## Results for crystals of the Cu3Au type: elastic constant C12 and net spin moment per atom

The calculations used PBE as implemented in GPAW 26.7.0. They were carried out for 10 crystals of the Cu3Au type. The table gives the resulting elastic constant C12 and net spin moment per atom.

| crystal | C12 (GPa) | net moment per atom (μB) |
|---|---|---|
| Co3Ru | 167 | 0.90 |
| FePd3 | 142 | 1.09 |
| MnPd3 | 131 | 1.15 |
| VPd3 | 144 | 0.32 |
| FeCo3 | 173 | 1.88 |
| Fe3Pt | 170 | 2.14 |
| MnZn3 | 70 | 0.66 |
| Co3Pd | 158 | 1.40 |
| CoPd3 | 146 | 0.80 |
| FeCu3 | 130 | 0.66 |

The elastic constant C12 ranges from 70 GPa for MnZn3 to 173 GPa for FeCo3. The table shows a tendency. A higher elastic constant C12 usually comes with a larger net spin moment per atom. CoPd3 does not fit this pattern when set beside MnPd3. Its elastic constant C12 is higher, 146 GPa against 131 GPa. Its net spin moment per atom is smaller, 0.80 μB against 1.15 μB.